**Maximum zone-centre phonon frequency without LO shift, elastic constant C44 and elastic constant C13 of crystals that contain zirconium**

Each row of the table belongs to one of 8 crystals that contain zirconium and shows its maximum zone-centre phonon frequency without LO shift, elastic constant C44 and elastic constant C13, as the unnamed code calculates them with PBEsol.

<table>
<tr><th>crystal</th><th>structure</th><th>max. phonon at Γ, no LO shift (cm⁻¹)</th><th>C44 (GPa)</th><th>C13 (GPa)</th></tr>
<tr><td>ZrHfO4</td><td>I-4m2</td><td>629.5</td><td>21.5</td><td>144</td></tr>
<tr><td>ZrGe2O6</td><td>P-31m</td><td>743.5</td><td>143.6</td><td>152</td></tr>
<tr><td>Zr3Al3Cu2Pt</td><td>P-62m</td><td>356.5</td><td>103.5</td><td>112</td></tr>
<tr><td>ZrCoBC</td><td>P4/nmm</td><td>1006.7</td><td>114.0</td><td>155</td></tr>
<tr><td>ZrVSiC</td><td>P4/mmm</td><td>490.6</td><td>50.5</td><td>56</td></tr>
<tr><td>ZrVSi2</td><td>P4/mmm</td><td>448.7</td><td>16.9</td><td>35</td></tr>
<tr><td>ZrHfN2</td><td>P-6m2</td><td>652.6</td><td>125.3</td><td>134</td></tr>
<tr><td>Ba3ZrNb2O9</td><td>P-3m1</td><td>712.8</td><td>108.8</td><td>126</td></tr>
</table>

The lowest maximum zone-centre phonon frequency without LO shift belongs to Zr3Al3Cu2Pt (356.5 cm⁻¹), the highest maximum zone-centre phonon frequency without LO shift to ZrCoBC (1006.7 cm⁻¹). Crystals with a higher elastic constant C13 mostly have a higher maximum zone-centre phonon frequency without LO shift as well. Compare ZrHfO4 with Ba3ZrNb2O9: the elastic constant C13 is 144 GPa for ZrHfO4 and 126 GPa for Ba3ZrNb2O9, while the maximum zone-centre phonon frequency without LO shift is 629.5 cm⁻¹ and 712.8 cm⁻¹. So the crystal with the higher elastic constant C13 here has the lower maximum zone-centre phonon frequency without LO shift. Compare ZrGe2O6 and ZrCoBC: the elastic constant C13 is 152 GPa and 155 GPa, nearly equal, while the maximum zone-centre phonon frequency without LO shift is 743.5 cm⁻¹ and 1006.7 cm⁻¹.